I calculated the formation energies of 11 crystals of space group Pmn2_1 with PBE in Quantum ESPRESSO, and the table below lists the results. Unlike the other columns, the mean atomic mass is not computed but read off the formula.

| crystal | formation energy (eV/atom) | mean atomic mass (u) |
|---|---|---|
| NbVO5 | -2.46 | 32.0 |
| TiSnO4 | -2.30 | 38.4 |
| TiWO5 | -2.45 | 44.5 |
| BaSrZr2O6 | -3.28 | 50.3 |
| NiRuSi2 | -0.59 | 54.0 |
| HfNF | -2.46 | 70.5 |
| TaWO4 | -2.18 | 71.5 |
| AlGaInSbAs2 | -0.24 | 80.5 |
| SrHfRu2Ge2 | -0.36 | 102.3 |
| ZrPtGe2 | -0.57 | 107.9 |
| InNi2Bi | 0.00 | 110.3 |

As a rough rule, a higher mean atomic mass comes with a higher formation energy in these crystals. HfNF and TiSnO4 do not fit the trend: mean atomic mass 70.5 u against 38.4 u, yet formation energy -2.46 eV/atom against -2.30 eV/atom, so the formation energy of HfNF is lower. There is one more case of this kind. Although the mean atomic mass of ZrPtGe2 (107.9 u) is higher than that of AlGaInSbAs2 (80.5 u), the formation energy of ZrPtGe2 is lower, -0.57 eV/atom compared with -0.24 eV/atom for AlGaInSbAs2. The formation energy of InNi2Bi, 0.00 eV/atom, is the highest formation energy here, while that of BaSrZr2O6, -3.28 eV/atom, is the lowest formation energy.